I calculated the elastic constant C12, elastic constant C13 and volume per atom of 12 crystals that contain niobium with PET-MAD-S 1.6, running UPET, and set out the values in the table below.

| crystal | structure | C12 (GPa) | C13 (GPa) | volume per atom (Å³) |
|---|---|---|---|---|
| NbPb2 | P6_222 | 44.8 | 66.12 | 23.19 |
| TaNbSe8 | P422 | 12.3 | 6.14 | 23.01 |
| Ta3Nb2 | I4/mmm | 107.9 | 108.36 | 18.18 |
| TiNbAl5W | P4/mmm | 133.8 | 96.16 | 15.95 |
| HfNbC | R3m | 97.7 | 90.64 | 15.13 |
| Ba2HfNbO6 | P4/mmm | 78.7 | 87.71 | 14.19 |
| Nb5MoAs3C3 | P3m1 | 118.0 | 156.27 | 14.09 |
| Nb4AlSiN2 | P-6m2 | 124.1 | 156.66 | 13.70 |
| TaNb2C3 | P-3m1 | 129.2 | 180.55 | 11.27 |
| Ta3NbC4 | P4/mmm | 246.9 | 73.30 | 11.15 |
| NbN | WC type | 137.1 | 112.85 | 10.96 |
| NbVCN | P3m1 | 197.4 | 80.87 | 9.86 |

Of the crystals in the table, NbPb2 has the largest volume per atom, 23.19 Å³, and NbVCN the smallest, 9.86 Å³. On the whole, crystals with a higher elastic constant C12 have a smaller volume per atom, although there are exceptions. I note an exception in TiNbAl5W and Nb5MoAs3C3. Although TiNbAl5W has a higher elastic constant C12 (133.8 GPa) than Nb5MoAs3C3 (118.0 GPa), its volume per atom of 15.95 Å³ is larger than the 14.09 Å³ found for Nb5MoAs3C3. Likewise, Ta3Nb2 has a higher elastic constant C12 than Ba2HfNbO6, at 107.9 GPa against 78.7 GPa, while its volume per atom of 18.18 Å³ is nonetheless larger than the value of 14.19 Å³ for Ba2HfNbO6. The 3 crystals that contain nitrogen have a mean volume per atom of 11.51 Å³, the others one of 16.24 Å³.